A table of mean nearest-neighbour distance, band gap, formation energy and density for crystals that contain nitrogen

Listed below are 6 crystals that contain nitrogen with their mean nearest-neighbour distance, band gap, formation energy and density, each worked out in Quantum ESPRESSO 7.5 with PBE.

| crystal | structure | mean nearest-neighbour distance (Å) | band gap (eV) | formation energy (eV/atom) | density (g/cm³) |
|---|---|---|---|---|---|
| In2B2SbN3 | Cm | 1.739 | 0.00 | 0.174 | 5.250 |
| LuNbN2F2 | P-4m2 | 2.053 | 1.90 | -2.224 | 7.630 |
| V8CN | P4/mmm | 2.131 | 0.00 | -0.310 | 5.859 |
| AlGaSbN | Pmm2 | 2.159 | 0.00 | -0.134 | 5.095 |
| Sc3AlN4 | Cmmm | 2.185 | 0.32 | -1.675 | 4.192 |
| Sc8AlGaN10 | R-3m | 2.218 | 0.27 | -1.617 | 4.492 |

The band gap and the formation energy mostly pull in opposite directions here: a larger band gap usually comes with a lower formation energy.